This screening covered 11 point defects in crystals that contain carbon. Their change in volume per atom and distance to the site's neighbours were computed with GFN1-xTB in tblite 0.8.0 and are collected in the table.

\begin{tabular}{lrrrr}
\hline
crystal & crystal structure & defect & change in volume (\%) & mean distance to neighbours (Å) \\
\hline
Ti4CN3 & Pmmm & 16.7\% Cl & 9.24 & 2.3893 \\
Si6GeC5 & Cm & As-doped, cell of 36 atoms & 3.76 & 2.0150 \\
VC & rock salt & P-doped, cell of 32 atoms & 2.94 & 2.2279 \\
SiC3 & R3m & P-doped, −0.75\% biaxial strain in the (0001) plane, cell of 28 atoms & 2.51 & 1.9527 \\
SiGe3C4 & Cm & 16.7\% Sb & 1.59 & 2.2452 \\
Si5SnC6 & P3m1 & In-doped, cell of 36 atoms & 1.48 & 2.2234 \\
Ti8C5 & R-3m & Hf-doped, cell of 26 atoms & 1.34 & 2.3074 \\
Si4Ge2SnC3 & Cm & 16.7\% B & 1.21 & 1.9866 \\
Si5Ge4C & I-4m2 & 10\% Ga & 1.07 & 2.5031 \\
SiC & Imm2 & Ga-doped, cell of 30 atoms & 0.98 & 2.2018 \\
C & R-3m & O-doped, cell of 64 atoms & 0.33 & 1.4515 \\
\hline
\end{tabular}

Across the table, the change in volume per atom does not follow the distance to the site's neighbours in any obvious way. The largest distance to the site's neighbours in the table, 2.5031 Å, is found for Si5Ge4C with 10% Ga. At the other end, O-doped C has the smallest distance to the site's neighbours, 1.4515 Å.